Calculations with LDA in Quantum ESPRESSO yielded the lattice parameter a and formation energy of 13 crystals of space group Im-3m, which are listed below. Only the mean atomic mass is taken directly from the formula rather than from the calculations.

```json
[
  {"crystal": "V7Cu", "mean atomic mass (u)": 52.5, "a (Å)": 5.8131, "formation energy (eV/atom)": 0.04},
  {"crystal": "V7Ru", "mean atomic mass (u)": 57.2, "a (Å)": 5.8502, "formation energy (eV/atom)": -0.17},
  {"crystal": "V7Rh", "mean atomic mass (u)": 57.4, "a (Å)": 5.8521, "formation energy (eV/atom)": -0.19},
  {"crystal": "V7Pt", "mean atomic mass (u)": 69.0, "a (Å)": 5.8789, "formation energy (eV/atom)": -0.23},
  {"crystal": "YAl4Ni3", "mean atomic mass (u)": 46.6, "a (Å)": 6.1116, "formation energy (eV/atom)": -0.07},
  {"crystal": "Sc4AgRh3", "mean atomic mass (u)": 74.6, "a (Å)": 6.3939, "formation energy (eV/atom)": -0.82},
  {"crystal": "Sc4Cu3Ag", "mean atomic mass (u)": 59.8, "a (Å)": 6.4320, "formation energy (eV/atom)": -0.27},
  {"crystal": "Sc4Ag3Rh", "mean atomic mass (u)": 75.8, "a (Å)": 6.5763, "formation energy (eV/atom)": -0.47},
  {"crystal": "CsK3Cl4", "mean atomic mass (u)": 49.0, "a (Å)": 7.4913, "formation energy (eV/atom)": -2.09},
  {"crystal": "Cs3KCl4", "mean atomic mass (u)": 72.5, "a (Å)": 7.8177, "formation energy (eV/atom)": -2.14},
  {"crystal": "Na4TaNb3O12", "mean atomic mass (u)": 37.2, "a (Å)": 7.8340, "formation energy (eV/atom)": -2.84},
  {"crystal": "Na4Ta3NbO12", "mean atomic mass (u)": 46.0, "a (Å)": 7.8364, "formation energy (eV/atom)": -2.91},
  {"crystal": "Al7Pt3", "mean atomic mass (u)": 77.4, "a (Å)": 8.6599, "formation energy (eV/atom)": -0.79}
]
```

Among the crystals considered, Al7Pt3 has the largest lattice parameter a (8.6599 Å) and V7Cu the smallest (5.8131 Å). For most of the crystals, a higher formation energy goes together with a smaller lattice parameter a. One departure from the trend involves Al7Pt3 and Cs3KCl4: Al7Pt3 has the higher formation energy of the two (−0.79 eV/atom versus −2.14 eV/atom) but the larger lattice parameter a (8.6599 Å versus 7.8177 Å). Averaged over the 4 crystals that contain vanadium, the lattice parameter a is 5.8486 Å, and over the others 7.2392 Å.